The following table contains calculated values of the transverse speed of sound, longitudinal speed of sound and band gap for 9 crystals that contain barium. The calculations were carried out in VASP 6.6.1 with PBEsol. It cannot be concluded from these calculations that all of the crystals listed can be made, since some exist only on paper.

| crystal | transverse speed of sound (km/s) | longitudinal speed of sound (km/s) | band gap (eV) |
|---|---|---|---|
| BaSrAsCl (P4/mmm) | 2.2 | 3.878 | 0.000 |
| Ba2Sb (I4/mmm) | 1.7 | 2.955 | 0.000 |
| Ba2NCl (R-3m) | 2.0 | 3.812 | 0.896 |
| Ba4Te3S (Pm-3m) | 2.0 | 3.452 | 1.542 |
| BaNaHfNbO6 (F-43m) | 4.0 | 6.985 | 2.444 |
| BaSrZr2O6 (Amm2) | 3.8 | 6.708 | 3.206 |
| BaHF (half-Heusler) | 2.3 | 4.192 | 3.634 |
| BaLiCl3 (cubic perovskite) | 2.5 | 4.314 | 4.154 |
| Ba3SrF8 (Pm-3m) | 2.4 | 4.555 | 6.517 |

For most entries, a higher longitudinal speed of sound is accompanied by a higher transverse speed of sound. This does not hold for Ba3SrF8 and BaLiCl3. The longitudinal speed of sound of Ba3SrF8 is higher (4.555 km/s against 4.314 km/s), but its transverse speed of sound is lower (2.4 km/s against 2.5 km/s). BaNaHfNbO6 is found to have the highest transverse speed of sound in the table (4.0 km/s), while Ba2Sb has the lowest (1.7 km/s).